The table lists the net spin moments per atom of 8 crystals that contain iron, calculated with revPBE in GPAW. Before these calculations, the structures were relaxed with PBEsol. The mean atomic mass is not a result of the calculations but follows from the formula.

| crystal | net moment per atom (μB) | mean atomic mass (u) |
|---|---|---|
| YScFe4 (F-43m) | 0.9 | 59.54 |
| ZnFe2S4 (spinel) | 0.3 | 43.62 |
| LaScFe4 (F-43m) | 1.2 | 67.87 |
| AlFe3O6 (R3) | 0.5 | 29.05 |
| Fe6CoNiB8 (Pm) | 0.4 | 33.70 |
| BaZrFe2O6 (P4/mmm) | 0.5 | 43.62 |
| FePd3 (P4/mmm) | 1.0 | 93.78 |
| SrFeO2 (P4/mmm) | 0.7 | 43.87 |

The net spin moment per atom of LaScFe4, 1.2 μB, is the largest in the table, and that of ZnFe2S4, 0.3 μB, is the smallest. Where the mean atomic mass is higher, the net spin moment per atom is mostly larger too. The tendency does not hold for ZnFe2S4 and AlFe3O6: the mean atomic mass of ZnFe2S4 is higher (43.62 u against 29.05 u), but its net spin moment per atom, 0.3 μB, is smaller than that of AlFe3O6, 0.5 μB. The mean atomic mass hardly separates ZnFe2S4 from SrFeO2, at 43.62 u and 43.87 u, while the net spin moment per atom does, at 0.3 μB and 0.7 μB.